**Table of calculated minimum direct gap, density and volume per atom for crystals of space group P-3m1 that contain oxygen**

Calculations with SIESTA at the PBEsol level yielded the minimum direct gap, density and volume per atom reported below for 13 crystals of space group P-3m1 that contain oxygen.

| crystal | minimum direct gap (eV) | density (g/cm³) | volume per atom (Å³) |
|---|---|---|---|
| Mg2ZnO3 | 3.14 | 4.689 | 9.561 |
| ScAl2InO6 | 3.00 | 4.790 | 10.737 |
| YAl2InO6 | 2.84 | 5.142 | 11.421 |
| La2YScO6 | 1.91 | 5.291 | 15.933 |
| Al2GaInO6 | 2.64 | 5.356 | 10.370 |
| YScIn2O6 | 2.11 | 5.613 | 13.595 |
| Y2O3 | 4.52 | 5.633 | 13.312 |
| Y2SeO2 | 2.56 | 5.669 | 16.918 |
| GaInCu2O4 | 0.90 | 6.281 | 12.413 |
| La2SeO2 | 2.66 | 6.385 | 20.221 |
| ScInAg2O4 | 1.39 | 6.411 | 14.229 |
| LuGa2InO6 | 1.72 | 7.316 | 11.921 |
| In2O3 | 0.54 | 7.345 | 12.553 |

A lower density is mostly found in crystals whose minimum direct gap is larger. This trend does not hold for every pair, however. Of La2SeO2 and La2YScO6, La2SeO2 has the larger minimum direct gap (2.66 eV against 1.91 eV), yet its density (6.385 g/cm³) is higher than that of La2YScO6 (5.291 g/cm³). For the 8 crystals that contain indium, the mean minimum direct gap amounts to 1.89 eV, whereas the other crystals have a mean of 2.96 eV. The largest minimum direct gap in the table is found for Y2O3, at 4.52 eV, and the smallest for In2O3, at 0.54 eV.